Antimony vacancies and their maximum atomic spin moment and outward shift of the neighbours

This table covers 9 antimony vacancies. Their maximum atomic spin moment and outward shift of the neighbours were calculated with r2SCAN using VASP.

```
crystal      crystal structure                                      defect  max. spin moment of an atom (μB)  mean outward shift of neighbours (Å)
Al2GaSb2As                Imm2                Sb vacancy, cell of 29 atoms                             0.198                                 -0.23
Al3SbAsP                  P3m1                Sb vacancy, cell of 23 atoms                             0.079                                 -0.22
Al3GaSb2As2                 Pm  Sb vacancy (site 1 of 2), cell of 31 atoms                             0.207                                 -0.18
SbTeCl                       –         Sb vacancy, sheet, cell of 35 atoms                             0.197                                 -0.12
La2MnSb4                 P-4m2  Sb vacancy (site 2 of 3), cell of 27 atoms                             4.038                                 -0.02
BiSbS3                       –         Sb vacancy, sheet, cell of 19 atoms                             0.162                                  0.03
CoSb3                     Im-3                Sb vacancy, cell of 31 atoms                             0.754                                  0.06
Na3Sb                 P6_3/mmc                Sb vacancy, cell of 23 atoms                             0.016                                  0.07
BSbO4                      I-4                Sb vacancy, cell of 23 atoms                             1.017                                  0.44
```

Of the crystals listed, the Sb vacancy in La2MnSb4 has the largest maximum atomic spin moment, 4.038 μB, and the Sb vacancy in Na3Sb the smallest, 0.016 μB. In this set, the maximum atomic spin moment does not follow the outward shift of the neighbours in any recognizable way.